**Table of density of states near the Fermi level and work function for films with (001) faces that contain silicon**

This table reports calculated density of states near the Fermi level and work function for 15 films with (001) faces that contain silicon. The calculations were made with r2SCAN in GPAW 26.7.0. Before these calculations, I relaxed the crystal structures with PBEsol.

```
crystal,crystal structure,film,DOS within 0.2 eV of the Fermi level (states/eV per atom),work function (eV)
WSi2(001),I4/mmm,15.7 Å,0.26,4.590
NbSi2(001),I4/mmm,16.4 Å,0.30,4.219
Si(001),I4_1/amd,10.5 Å,0.32,4.422
NiPdSi2(001),P2_1/m,17.5 Å,0.34,4.667
TiSi2(001),Cmcm,7.1 Å,0.42,4.486
ZrSi2(001),Fddd,11.2 Å,0.43,3.315
HfTiSi4(001),–,"8 Å, Hf at the surface",0.48,3.559
TiSiSn(001),–,"7 Å, Sn at the surface",0.50,4.140
BaSi(001),–,"10 Å, Ba at the surface",0.61,2.473
W3Si4As2(001),–,"12 Å, As at the surface",0.64,5.012
Re2SiGe(001),P2_1,9.7 Å,0.64,4.713
TaSi2(001),I4/mmm,4.1 Å,0.66,4.388
MoSi(001),P2_13,9.7 Å,0.67,4.106
WSiAs(001),–,"8 Å, As at the surface",0.67,4.952
TiSiGe(001),C2/c,6.5 Å,0.87,3.971
```

The density of states near the Fermi level ranges from 0.26 states/eV per atom for WSi2(001) to 0.87 states/eV per atom for TiSiGe(001). Across this set, the density of states near the Fermi level gives no reliable indication of the work function.